Using VASP 6.6.1 with TPSS, the lattice parameter a, band gap and formation energy were calculated for 13 crystals with the cubic perovskite structure, and the results are gathered in the table. Only the mean atomic mass is not computed here. It is fixed by the formula of each crystal.

```
crystal  a (Å)  band gap (eV)  mean atomic mass (u)  formation energy (eV/atom)
KGeI3    5.890           0.56                 98.49                     −0.8675
RbGeI3   5.914           0.61                107.76                     −0.9090
RbHgBr3  5.642           0.00                105.15                     −1.0362
RbGeBr3  5.566           0.75                 79.56                     −1.1694
RbSnBr3  5.865           0.68                 88.78                     −1.2921
RbPbBr3  5.969           1.87                106.48                     −1.3522
KHgF3    4.583           0.70                 59.34                     −1.9250
PbTiO3   3.940           1.64                 60.61                     −2.3746
KPbF3    4.825           3.13                 60.66                     −2.4250
PbZrO3   4.163           2.38                 69.28                     −2.5020
KMgF3    4.021           7.43                 24.08                     −3.2926
YAlO3    3.693           2.92                 32.78                     −3.3561
SrHfO3   4.126           3.84                 62.82                     −3.4307
```

The band gap and the formation energy tend to run counter to each other, with a larger band gap generally accompanied by a lower formation energy. Still, there are departures from the trend, such as KGeI3 and RbHgBr3. Here KGeI3 has the larger band gap, at 0.56 eV against 0.00 eV, while its formation energy is higher, at −0.8675 eV/atom against −1.0362 eV/atom. Of the crystals in the table, 3 contain fluorine. Their mean band gap is 3.75 eV, against 1.52 eV for the others. The series RbGeBr3 0.75 eV, RbSnBr3 0.68 eV, RbPbBr3 1.87 eV shows no steady trend in the band gap as one element moves down its group. Among these crystals, KMgF3 has the largest band gap at 7.43 eV, while RbHgBr3 has the smallest at 0.00 eV.